**Crystals that contain iodine and their calculated net spin moments per atom**

For 11 crystals that contain iodine, the net spin moments per atom were calculated with LDA, using GPAW, and are collected in the table that follows. It should be mentioned that the crystal structures had been relaxed with PBE+D3(BJ) before these values were calculated. The mean atomic mass requires no calculation of the kind described above, since it is fixed by the formula.

| crystal | net moment per atom (μB) | mean atomic mass (u) |
|---|---|---|
| VAlAs2I2 (Amm2) | 0.00 | 80 |
| TaFeP2I2 (P-6m2) | 0.19 | 92 |
| OsI2F2 (Cmmm) | 0.00 | 96 |
| MnPbI2Cl2 (P2/m) | 0.83 | 98 |
| MnI2 (P4/mmm) | 1.61 | 103 |
| NiI2 (R-3m) | 0.61 | 104 |
| CoI2 (P4/mmm) | 0.75 | 104 |
| ScVI6 (P-31m) | 0.25 | 107 |
| NaIn2CuI8 (P3m1) | 0.00 | 111 |
| TiNbI8 (C2) | 0.10 | 116 |
| OsI2Br2 (Cmmm) | 0.00 | 121 |

The crystals MnI2 and CoI2 have nearly the same mean atomic mass (103 u and 104 u) but clearly different net spin moments per atom (1.61 μB and 0.75 μB). No clear tendency links the mean atomic mass with the net spin moment per atom in this set of crystals.

Whether each of these crystals can be made is not settled by calculations of this kind. Some of them exist only on paper.